## Crystals of space group R3m, effective electron mass, minimum direct gap and effective hole mass from calculation

Table contents: effective electron mass, minimum direct gap and effective hole mass of 15 crystals of space group R3m, from mBJ calculations performed with VASP. Structural relaxation was performed with PBEsol before the property calculations. Mean atomic mass is determined by the formula and was not computed.

| crystal | electron mass (mₑ) | mean atomic mass (u) | minimum direct gap (eV) | hole mass (mₑ) |
|---|---|---|---|---|
| Ge4SnTe2Se3 | 0.400 | 90.1 | 0.4 | 0.08 |
| GePbSeS | 0.180 | 97.7 | 0.5 | 0.12 |
| Zr2NiPtSn2 | 0.890 | 112.3 | 1.1 | 0.61 |
| InBN2 | 0.257 | 38.4 | 1.6 | 0.50 |
| Sn4SeS7 | 0.468 | 64.9 | 1.7 | 1.06 |
| AlGaIn2P4 | 0.178 | 56.3 | 1.8 | 0.34 |
| ZnCd4Te5 | 0.153 | 115.3 | 1.8 | 0.32 |
| Si4Ge | 0.295 | 37.0 | 1.9 | 0.24 |
| AlGa3AsP3 | 0.367 | 50.5 | 2.3 | 0.32 |
| ZnTe | 0.163 | 96.5 | 2.6 | 0.33 |
| Mg2Zn3SeS4 | 0.280 | 45.2 | 3.3 | 0.57 |
| ScBN2 | 1.465 | 20.9 | 3.7 | 3.16 |
| LuScO3 | 0.996 | 53.6 | 5.0 | 1.12 |
| Mg3AlGaO6 | 0.455 | 24.1 | 5.2 | 6.47 |
| MgScGaO4 | 0.559 | 29.0 | 5.4 | 1.68 |

Crystals with a larger minimum direct gap tend to have a larger effective hole mass. Compared with Zr2NiPtSn2, AlGa3AsP3 has a larger minimum direct gap (2.3 eV against 1.1 eV), while its effective hole mass is smaller (0.32 mₑ against 0.61 mₑ). The tendency is also broken by ZnTe relative to Sn4SeS7: minimum direct gap of 2.6 eV against 1.7 eV, but effective hole mass of 0.33 mₑ against 1.06 mₑ, so the effective hole mass of ZnTe is smaller despite its larger minimum direct gap.

Whether each of these crystals can be made is not addressed by calculations of this kind, and some exist only in computation.